For 14 point defects in crystals that contain phosphorus I computed the change in volume per atom and distance to the site's neighbours using PBEsol as implemented in Quantum ESPRESSO 7.5. The values are collected below.

| crystal | crystal structure | defect | change in volume (%) | mean distance to neighbours (Å) |
|---|---|---|---|---|
| BaCd2P2 | P-3m1 | O-doped, cell of 30 atoms | −1.3 | 2.68 |
| In5SbP4 | I-4m2 | 25% S | 2.5 | 2.61 |
| AlIn4P5 | R3m | 20% Ge | 3.1 | 2.58 |
| TaNb3As2P2 | Pmm2 | 25% Si | −0.4 | 2.57 |
| ZrCdP2 | P3m1 | Ti-doped, cell of 36 atoms | −1.0 | 2.54 |
| TaNbP2 | Imm2 | 20% Ti | −0.3 | 2.49 |
| Ta2Nb2P3N | C2 | 16.7% Si | 1.0 | 2.47 |
| Al2AsP | R3m | Ge-doped, +0.5% biaxial strain in the (0001) plane, cell of 28 atoms | −0.2 | 2.45 |
| GaBP2 | R3m | 14.3% Cd | 0.8 | 2.40 |
| AlGa2In3P6 | Cm | Zn-doped, cell of 36 atoms | −0.4 | 2.38 |
| NbP | NiAs type | 25% O | −8.0 | 2.35 |
| Ga2AsP | R3m | 25% Si | −1.2 | 2.35 |
| GaP | I-4m2 | 12.5% Zn, +1.5% biaxial strain in the (001) plane | −0.6 | 2.34 |
| GaCuPCl | I2_12_12_1 | 25% Zn | 3.9 | 2.29 |

Of all entries, GaCuPCl with 25% Zn comes out with the largest change in volume per atom (3.9 %), while NbP with 25% O has the smallest (−8.0 %). Knowing the change in volume per atom of a crystal in this table tells me little about its distance to the site's neighbours. I get a mean change in volume per atom of −1.9 % for the 4 crystals that contain niobium and 0.6 % for the remaining ones.